### Calculated density of states near the Fermi level and formation energy of crystals that contain molybdenum

The density of states near the Fermi level and formation energy of 14 crystals that contain molybdenum were computed with AM05 in VASP. The table collects the results.

```
crystal      structure  DOS within 0.2 eV of the Fermi level (states/eV per atom)  formation energy (eV/atom)
TiMoCN             R3m                                                       0.38                     -0.7965
MoP            WC type                                                       0.38                     -0.7680
TaWMo2P4          Amm2                                                       0.38                     -0.7529
TaMoSi           P-62m                                                       0.35                     -0.6078
MoN            WC type                                                       0.52                     -0.4489
TiCo2Mo           Cmmm                                                       1.05                     -0.1338
Ta3Mo5            Pmmm                                                       0.54                     -0.1178
TaRuWMo          F-43m                                                       0.75                     -0.0881
TiTaMo            P3m1                                                       1.12                     -0.0871
TiTaMo2           P4mm                                                       1.01                     -0.0846
WMo               Cmmm                                                       0.52                     -0.0084
NiMoSi    half-Heusler                                                       1.19                     -0.0054
TiMo3            Pm-3n                                                       0.92                      0.0067
NbMo3            Pm-3n                                                       0.76                      0.1382
```

Crystals with a higher density of states near the Fermi level mostly have a higher formation energy as well. Compare TiCo2Mo and WMo. The density of states near the Fermi level is 1.05 states/eV per atom for TiCo2Mo and 0.52 states/eV per atom for WMo. The formation energy of TiCo2Mo, -0.1338 eV/atom, is nevertheless lower than that of WMo, -0.0084 eV/atom. At 0.1382 eV/atom, the formation energy of NbMo3 is the highest in the set. The formation energy of TiMoCN is the lowest, at -0.7965 eV/atom.